This table holds electron affinity, layer spacing and ionisation energy of 9 sheets that contain hafnium, all worked out by calculation in SIESTA 5.4.2 with LDA.

| crystal | form | electron affinity (eV) | layer spacing (Å) | ionisation energy (eV) |
|---|---|---|---|---|
| HfIN | 2 layers | 4.3 | 10.3182 | 5.027 |
| HfBrN | 2 layers | 4.4 | 9.6552 | 6.223 |
| HfS3 | 2 layers | 5.1 | 8.6621 | 5.886 |
| HfSnO3 | 2 layers | 2.7 | 6.3968 | 4.978 |
| Zr2HfSe6 | 2 layers | 5.5 | 5.9905 | 5.766 |
| HfSe2 | 2 layers | 5.2 | 5.9633 | 5.561 |
| ZrHfSe4 | 2 layers | 5.4 | 5.9461 | 5.643 |
| HfS2 | 4 layers | 5.6 | 5.6436 | 6.353 |
| ZrHfS4 | 2 layers | 5.6 | 5.6348 | 6.409 |

The layer spacing ranges from 5.6348 Å for ZrHfS4 to 10.3182 Å for HfIN. Crystals with a larger layer spacing mostly have a smaller electron affinity. Not every pair follows the tendency. HfBrN has a larger layer spacing than HfSnO3 (9.6552 Å and 6.3968 Å), but its electron affinity is larger (4.4 eV and 2.7 eV).